### Point defects in crystals that contain aluminium: distance to the site's neighbours and density of states near the Fermi level

Here 12 point defects in crystals that contain aluminium appear with their distance to the site's neighbours and density of states near the Fermi level, each computed with SCAN using VASP.

```
crystal   crystal structure                      defect  mean distance to neighbours (Å)  DOS within 0.4 eV of the Fermi level (states/eV per atom)
Li3Al2                 R-3m  Pb-doped, cell of 35 atoms                           3.0131                                                       0.17
Ta5Al2C3               R-3m                    16.7% Ge                           2.9342                                                       0.25
YAl2Ge2               P-3m1  As-doped, cell of 30 atoms                           2.5597                                                       0.30
Al4Ni3Pt             P4/mmm                    16.7% Ag                           2.5669                                                       0.35
MnAl6                  Cmcm  Ti-doped, cell of 28 atoms                           2.6431                                                       0.42
AlNi              CsCl type                    12.5% Ga                           2.4785                                                       0.43
NbAl                   Cmmm                    16.7% Zn                           2.8562                                                       0.48
LaYAl4                F-43m  Zr-doped, cell of 24 atoms                           3.2605                                                       0.50
Ta2Al5Ag             P4/mmm  Hg-doped, cell of 32 atoms                           2.8887                                                       0.54
ZnAlPt6              P4/mmm  Ge-doped, cell of 32 atoms                           2.7358                                                       0.56
AlWMo2              Heusler                      25% Hg                           2.7826                                                       0.74
Nb3Al                 Pm-3n                    12.5% Mg                           2.9697                                                       1.22
```

Sorting by the distance to the site's neighbours leaves the density of states near the Fermi level without any clear pattern.